Point defects in crystals that contain aluminium: distance to the site's neighbours and density of states near the Fermi level

Here we collect calculated values of the distance to the site's neighbours and density of states near the Fermi level for 9 point defects in crystals that contain aluminium. Every value comes from PBE calculations run in SIESTA.

```
crystal    crystal structure                                             defect  mean distance to neighbours (Å)  DOS within 0.4 eV of the Fermi level (states/eV per atom)
BaAl2In2                Imm2                                             10% Si                             2.80                                                       0.33
Al2NiCu               P4/mmm                                             25% Pt                             2.60                                                       0.26
Ta3Al5                  Pmmm  8.33% Zr, +1.2% biaxial strain in the (010) plane                             2.91                                                       0.48
Al3Ni2                  R-3m                                             25% Cu                             2.67                                                       0.62
Ti2AlC              P6_3/mmc                                             25% Zn                             2.98                                                       0.49
AlGaAsN                 P3m1                                              25% C                             2.00                                                       0.15
ZrAl3                 I4/mmm                                           16.7% Hg                             2.97                                                       0.34
AlGa5P2N4               P3m1                                              25% O                             2.09                                                       0.13
LaYAl4                 F-43m                         Zr-doped, cell of 24 atoms                             3.27                                                       0.54
```

The distance to the site's neighbours and the density of states near the Fermi level tend to rise together: a larger distance to the site's neighbours mostly goes with a higher density of states near the Fermi level. One case running against this is ZrAl3 with 16.7% Hg, whose distance to the site's neighbours (2.97 Å) exceeds that of Al3Ni2 with 25% Cu (2.67 Å) while its density of states near the Fermi level (0.34 states/eV per atom) is lower than that of Al3Ni2 with 25% Cu (0.62 states/eV per atom).